Computed densities of states near the Fermi level of crystals that contain copper

For 8 crystals that contain copper, the table gives the densities of states near the Fermi level. These values come from calculations with LDA, carried out in Quantum ESPRESSO. For the structures themselves we relied on a previous relaxation with rev-vdW-DF2. The mean atomic mass in the table is taken from the formula rather than from the calculations.

```
crystal            DOS within 0.2 eV of the Fermi level (states/eV per atom)  mean atomic mass (u)
CoCuO4 (Amm2)                                                          0.730                  31.1
Mg2CuGeO4 (Cm)                                                         0.323                  31.1
CuGeO2 (P4/nmm)                                                        0.270                  42.0
CuCl2 (Pnnm)                                                           0.896                  44.8
CuSn3O4 (P4mm)                                                         0.214                  60.5
CuSn3O4 (P4/mmm)                                                       0.504                  60.5
FeCuI4 (P2/m)                                                          1.057                 104.5
CuGe2SnTe5 (P3m1)                                                      0.601                 107.3
```

- No crystal in the table exceeds FeCuI4 in density of states near the Fermi level, which reaches 1.057 states/eV per atom there, and none falls below CuSn3O4 (P4mm), at 0.214 states/eV per atom.
- Between the mean atomic mass and the density of states near the Fermi level there is no clear relation in this table.
- If we separate out the 5 crystals that contain oxygen, their mean density of states near the Fermi level is 0.408 states/eV per atom, against 0.851 states/eV per atom for the rest.